Calculations with HSE06, run in VASP 6.6.1, provide the maximum gap near the Fermi level and maximum atomic spin moment of the 9 point defects in crystals that contain carbon below. Before these calculations, a relaxation with PBE fixed the crystal structures.

<table>
<tr><th>crystal</th><th>crystal structure</th><th>defect</th><th>max. gap near the Fermi level (eV)</th><th>max. spin moment of an atom (μB)</th></tr>
<tr><td>AlAuC2N4</td><td>C2/m</td><td>N vacancy (site 1 of 2), cell of 23 atoms</td><td>2.198</td><td>0.1</td></tr>
<tr><td>Si4PbC5</td><td>R3m</td><td>N-doped, cell of 30 atoms</td><td>0.626</td><td>0.1</td></tr>
<tr><td>Li2CN2</td><td>I4/mmm</td><td>S-doped, cell of 45 atoms</td><td>4.615</td><td>0.3</td></tr>
<tr><td>SiC</td><td>P6_3mc</td><td>C interstitial, cell of 33 atoms</td><td>1.486</td><td>0.0</td></tr>
<tr><td>TiSi5C6</td><td>P3m1</td><td>16.7% B</td><td>0.254</td><td>0.5</td></tr>
<tr><td>SrC2</td><td>I4/mmm</td><td>C vacancy, cell of 23 atoms</td><td>1.234</td><td>0.7</td></tr>
<tr><td>ZnCO3</td><td>R-3c</td><td>Sb-doped, cell of 40 atoms</td><td>4.106</td><td>0.4</td></tr>
<tr><td>Al2CS</td><td>R3m</td><td>P-doped, cell of 64 atoms</td><td>1.296</td><td>0.0</td></tr>
<tr><td>Cs4PdPtC4</td><td>P-3m1</td><td>Ag-doped, cell of 40 atoms</td><td>1.646</td><td>0.0</td></tr>
</table>

Knowing the maximum gap near the Fermi level of a crystal here says little about its maximum atomic spin moment.